Computed band gap, minimum optical phonon frequency and maximum zone-centre phonon frequency without LO shift of crystals that contain sulfur

For each of 12 crystals that contain sulfur, the table gives the band gap, minimum optical phonon frequency and maximum zone-centre phonon frequency without LO shift as calculated with PBEsol in VASP.

```
crystal            band gap (eV)  min. optical phonon at Γ (cm⁻¹)  max. phonon at Γ, no LO shift (cm⁻¹)
CdHgTeS (P4/mmm)            0.00                              -42                                 166.2
CuAu2PS4 (I-4)              0.26                              -29                                 431.8
Zr2HfS6 (P-3m1)             0.00                               39                                 323.8
AlCd2AgS4 (I-42m)           1.29                               42                                 423.1
Pb3Se2S (P-3m1)             0.17                               46                                 200.5
CdSnS2 (P4/mmm)             0.00                               51                                 199.1
ScBS3 (R-3c)                1.25                               56                                 826.2
Mg2SeS (Pmn2_1)             2.72                               60                                 340.7
ScAlGa2S6 (R3)              1.45                               80                                 367.4
Mg3SeS2 (I-4m2)             2.86                               80                                 367.4
HfGeS (P4/nmm)              0.00                               92                                 305.7
CaYAsS (P4/mmm)             0.00                              108                                 254.1
```

Averaged over the 3 crystals that contain selenium, the band gap is 1.92 eV. For the rest it is 0.47 eV. Crystals with a larger band gap mostly have a higher maximum zone-centre phonon frequency without LO shift as well. Mg2SeS does not follow this: its band gap is larger than that of CuAu2PS4 (2.72 eV against 0.26 eV), yet its maximum zone-centre phonon frequency without LO shift is lower (340.7 cm⁻¹ against 431.8 cm⁻¹). Where the table shows a negative frequency, I read it as an imaginary one. It tells me that the structure, as built, is not stable.